Table of effective hole mass and formation energy for crystals that contain scandium

Below are 7 crystals that contain scandium. We calculated their effective hole mass and formation energy with mBEEF, using VASP. Note the difference: the mean atomic mass is not computed. It is fixed by the formula. Whether all of these crystals can be made is not clear from these calculations. Some of them exist only on paper.

| crystal | structure | hole mass (mₑ) | mean atomic mass (u) | formation energy (eV/atom) |
|---|---|---|---|---|
| LuScIn2N4 | P2/m | 0.42 | 63.20 | -0.8829 |
| YScIn2N4 | R3m | 0.44 | 52.44 | -0.8806 |
| ScPdAs | half-Heusler | 0.18 | 75.43 | -1.1699 |
| ScPdP | half-Heusler | 0.22 | 60.78 | -1.1007 |
| LaScSe3 | Pnma | 0.43 | 84.16 | -2.0583 |
| LaYSc2O6 | P4/mmm | 0.75 | 41.37 | -3.4842 |
| ScAlIn2N4 | P2/m | 0.47 | 44.70 | -0.6391 |

Crystals with a larger effective hole mass tend to have a lower mean atomic mass. Take LaScSe3 and ScPdP. The effective hole mass of LaScSe3 is larger (0.43 mₑ vs. 0.22 mₑ), but its mean atomic mass is higher (84.16 u vs. 60.78 u). This goes against the trend. The effective hole mass spans from 0.18 mₑ for ScPdAs to 0.75 mₑ for LaYSc2O6.